Here we collect 12 point defects in crystals that contain tungsten. For each one the table gives the maximum gap near the Fermi level and substitution energy, calculated with PBE using VASP.

\begin{tabular}{lrrrr}
\hline
crystal & crystal structure & defect & max. gap near the Fermi level (eV) & substitution energy (eV) \\
\hline
BaWO4 & I4\_1/a & Pb-doped, cell of 24 atoms & 4.2 & 4.456 \\
WMoSe4 & – & Sb-doped, sheet, cell of 36 atoms & 0.5 & 3.914 \\
WMoO6 & Amm2 & V-doped, cell of 32 atoms & 1.4 & 0.938 \\
WSiO4 & I-4m2 & Al-doped, cell of 24 atoms & 2.1 & -4.986 \\
CaWO4 & I4\_1/a & Nb-doped, cell of 24 atoms & 3.8 & 0.792 \\
WO3 & P-42\_1m & Nb-doped, cell of 32 atoms & 1.3 & -0.004 \\
NiWO4 & P2/c & Ga-doped, cell of 24 atoms & 0.6 & -1.848 \\
Na3WN3 & Cc & Cd-doped, cell of 28 atoms & 1.4 & 1.775 \\
W3MoO12 & Amm2 & F-doped, cell of 32 atoms & 0.5 & -1.082 \\
Na2WO4 & spinel & V-doped, cell of 28 atoms & 3.8 & 1.874 \\
Ca2WMoO8 & I-4 & Zn-doped, cell of 24 atoms & 3.1 & 5.413 \\
Li2HfWO6 & R3 & Pt-doped, cell of 40 atoms & 0.6 & 6.988 \\
\hline
\end{tabular}

Sorting by maximum gap near the Fermi level does not bring any clear order into substitution energy for this set. These are neutral defects. Atoms removed or added are exchanged with the pure elements, and the energies refer to that.